For 11 crystals of three elements, the band gap and refractive index were calculated with AM05 in VASP 6.6.1, and the table gathers the results. Before these calculations, the crystal structures were relaxed with PBEsol.

| crystal | band gap (eV) | long-wavelength refractive index |
|---|---|---|
| HfPtGe (half-Heusler) | 1.18 | 4.09 |
| Al2InN3 (P6_3mc) | 1.33 | 2.36 |
| Tl3IBr2 (P-6m2) | 1.71 | 2.34 |
| B2AsN (Cm) | 1.85 | 2.91 |
| PbIF (P4/nmm) | 1.94 | 2.42 |
| CsKSe (half-Heusler) | 2.02 | 1.86 |
| YTaO4 (P-4m2) | 2.31 | 2.43 |
| Al2GaN3 (P6_3mc) | 3.24 | 2.21 |
| PbClF (P4/nmm) | 3.43 | 2.16 |
| Al2BN3 (P6_3mc) | 4.26 | 2.19 |
| AlTlF4 (P4/mmm) | 4.27 | 1.67 |

Crystals with a larger band gap tend to have a lower refractive index. The rule does not hold for every pair. YTaO4 has a larger band gap than Tl3IBr2 (2.31 eV against 1.71 eV), yet a higher refractive index (2.43 against 2.34). B2AsN and Al2InN3 also go against the trend: B2AsN has the larger band gap, 1.85 eV against 1.33 eV, yet its refractive index is higher than that of Al2InN3, 2.91 against 2.36. Across the table, refractive indices run from 1.67 for AlTlF4 to 4.09 for HfPtGe.